17 crystals that contain scandium. Columns: band gaps. Values calculated with LDA, run in CP2K 2026.2. Geometry from a prior relaxation with PBEsol. Mean atomic mass is not a calculated result. It follows from the formula. As usual for LDA, the band gaps here are likely smaller than measured. Not all of these crystals are necessarily makeable. This type of calculation does not decide that, and some exist only on paper.

```
crystal,structure,mean atomic mass (u),band gap (eV)
Sc2AlNi3,P-3m1,48.83,0.00
ScFe2,P6_3/mmc,52.22,0.00
YSc2N3,C2/m,36.81,0.00
ScAs,rock salt,59.94,0.00
Sc3TiAl2O9,P4/mmm,25.38,0.00
ScB4As5,R3m,46.28,0.00
ScN,P6_3/mmc,29.48,0.29
YSc2In3N6,Imm2,50.61,0.44
LaScFeBiO6,R3,54.47,0.92
ScInN2,C2/m,46.95,1.37
ScBiO3,R3m,60.39,2.57
ScInO3,R3c,41.55,2.75
ScGaO3,Cm,32.54,2.76
ScInO3,C2/m,41.55,2.78
YSc2AlO6,P-6m2,30.18,3.28
Sc2AlGaSiO8,Cm,26.36,3.46
LaScO3,Pnma,46.37,4.07
```

Checked mean atomic mass against band gap: no clear connection in these data. ScB4As5 and LaScO3 match closely in mean atomic mass (46.28 u vs 46.37 u) while differing in band gap (0.00 eV vs 4.07 eV). 9 crystals contain oxygen. Their mean band gap is 2.51 eV, against 0.26 eV for the rest.